The ionisation energy, minimum direct gap and electron affinity were calculated for 14 sheets that contain antimony. The method is PBE. The program is GPAW. Before these calculations, the structures were relaxed with PBEsol.

```
crystal,ionisation energy (eV),minimum direct gap (eV),electron affinity (eV)
Sb2As2Te3S3,4.594,0.336,4.281
SbAsTe2S,4.730,0.776,4.239
Sb2Te2Se,4.742,0.980,4.019
In2Sb4Te9,4.845,0.170,4.693
Bi2Sb4Te9,5.006,1.002,4.259
Sc2Sb2Te3S3,5.012,1.207,4.115
Sb2Se3,5.120,0.847,4.344
BiSbTe2S,5.133,1.075,4.324
In2SbAsTe3Se3,5.370,0.752,4.908
BiSb3Te2Se4,5.510,1.136,4.644
HgSbSeS2,5.811,1.084,4.752
GaSbS3,5.933,1.859,4.688
InSbS3,6.012,1.861,4.575
YSbS3,6.160,1.885,4.293
```

The minimum direct gap and the ionisation energy tend to rise together. A larger minimum direct gap mostly goes with a higher ionisation energy. One exception is Bi2Sb4Te9. It has a larger minimum direct gap than In2SbAsTe3Se3 (1.002 eV against 0.752 eV), but a lower ionisation energy (5.006 eV against 5.370 eV). SbAsTe2S and In2Sb4Te9 are another exception. SbAsTe2S has the larger minimum direct gap (0.776 eV against 0.170 eV), but its ionisation energy is lower: 4.730 eV against 4.845 eV. The ionisation energy ranges from 4.594 eV for Sb2As2Te3S3 to 6.160 eV for YSbS3. The mean ionisation energy is 4.994 eV for the crystals that contain tellurium. There are 9 of them. The mean for all other crystals is 5.807 eV.